## Data for films that contain sodium: band gap, surface energy and ionisation energy

For each of 12 films that contain sodium, the table gives the band gap, surface energy and ionisation energy as calculated with PBE in SIESTA.

| crystal | crystal structure | film | band gap (eV) | surface energy (J/m²) | ionisation energy (eV) |
|---|---|---|---|---|---|
| Na2Au2TeSe(010) | Amm2 | 9.3 Å | 2.1 | 0.106 | 4.996 |
| Na2MnCl4(010) | Pbam | 12.0 Å | 2.3 | 0.257 | 5.727 |
| NaSbSeS(11-20) | R3m | 8.1 Å | 1.5 | 0.271 | 4.410 |
| NaBr(110) | rock salt | 8.5 Å | 3.8 | 0.305 | 5.781 |
| Na2O(111) | antifluorite | 12.8 Å | 1.7 | 0.384 | 2.753 |
| NaS(10-10) | P-62m | 4.4 Å | 1.1 | 0.431 | 3.327 |
| Na2S(110) | antifluorite | 9.3 Å | 2.3 | 0.434 | 4.189 |
| NaBiTe2(11-20) | R-3m | 6.8 Å | 0.3 | 0.497 | 4.296 |
| NaFeF3(110) | Cmcm | 9.0 Å | 0.2 | 0.582 | 3.823 |
| NaNbO3(10-11) | R-3 | 13.4 Å | 3.8 | 0.658 | 6.204 |
| Na2PtO2(010) | Immm | 4.6 Å | 0.3 | 0.745 | 2.288 |
| NaGe2N3(110) | Cmc2_1 | 15.1 Å | 2.0 | 1.059 | 4.415 |

- Crystals with a larger band gap tend to have a higher ionisation energy.
- The trend does not hold for Na2O(111) relative to NaBiTe2(11-20): band gap 1.7 eV against 0.3 eV, ionisation energy 2.753 eV against 4.296 eV. The crystal with the larger band gap thus has the lower ionisation energy.
- A further exception is Na2S(110). Its band gap of 2.3 eV is larger than the 2.0 eV of NaGe2N3(110), yet its ionisation energy of 4.189 eV is lower than the 4.415 eV of NaGe2N3(110).